Calculations with PBE0 in VASP 6.6.1 give the maximum gap near the Fermi level and maximum atomic spin moment listed below for 6 point defects in crystals that contain chlorine. The geometries used here come from a relaxation carried out beforehand with r2SCAN.

| crystal | crystal structure | defect | max. gap near the Fermi level (eV) | max. spin moment of an atom (μB) |
|---|---|---|---|---|
| Rb2PbCl6 | Fm-3m | Bi-doped, cell of 36 atoms | 3.0 | 0.14 |
| AlCuCl4 | P-42c | Cu vacancy, cell of 23 atoms | 4.7 | 0.35 |
| Li5NCl2 | R-3m | C-doped, cell of 32 atoms | 1.5 | 0.37 |
| LiCl | rock salt | Zn-doped, cell of 54 atoms | 4.2 | 0.42 |
| Cs2PtCl3F3 | Fmm2 | Cl vacancy (site 2 of 2), cell of 35 atoms | 3.8 | 0.62 |
| KFeCl4 | P2_1/c | O interstitial, cell of 25 atoms | 3.9 | 4.02 |

The maximum gap near the Fermi level is largest for the Cu vacancy in AlCuCl4, at 4.7 eV, and smallest for C-doped Li5NCl2, at 1.5 eV. There is no clear tendency linking the maximum atomic spin moment to the maximum gap near the Fermi level here.